## Calculated density of states near the Fermi level and work function for sheets that contain selenium

For each of 15 sheets that contain selenium, the table gives the density of states near the Fermi level and work function as calculated with r2SCAN+rVV10 in VASP 6.6.1. For the structures, I used the result of a relaxation with PBE+D3(BJ) done before these runs.

\begin{tabular}{lrrr}
\hline
crystal & form & DOS within 0.2 eV of the Fermi level (states/eV per atom) & work function (eV) \\
\hline
NbSe2 & 5 layers & 0.831 & 5.8 \\
TaSe2 & 3 layers & 0.769 & 5.6 \\
NbMoSe4 & 2 layers & 0.591 & 5.7 \\
TaMoSe4 & single layer & 0.557 & 5.6 \\
NbWSe4 & single layer & 0.526 & 5.5 \\
VSnSeS3 & 2 layers & 0.429 & 5.9 \\
ReMoSe4 & 2 layers & 0.409 & 4.4 \\
VSnSe4 & single layer & 0.395 & 5.8 \\
HfVSe4 & 2 layers & 0.313 & 5.7 \\
Hf2TaSe4S2 & single layer & 0.301 & 5.1 \\
MoTeSe & 2 layers & 0.251 & 4.7 \\
TiSe2 & 5 layers & 0.237 & 5.5 \\
ZrSnSe4 & 2 layers & 0.176 & 6.1 \\
Hf4Te4SeS3 & single layer & 0.130 & 4.7 \\
ZrSnSe2S2 & single layer & 0.100 & 6.2 \\
\hline
\end{tabular}

- There is no clear trend linking the density of states near the Fermi level to the work function in these results.
- Of the crystals in the table, NbSe2 has the highest density of states near the Fermi level, at 0.831 states/eV per atom, and ZrSnSe2S2 has the lowest density of states near the Fermi level, at 0.100 states/eV per atom.
- The 3 crystals that contain niobium have a mean density of states near the Fermi level of 0.649 states/eV per atom, the others a mean of 0.339 states/eV per atom.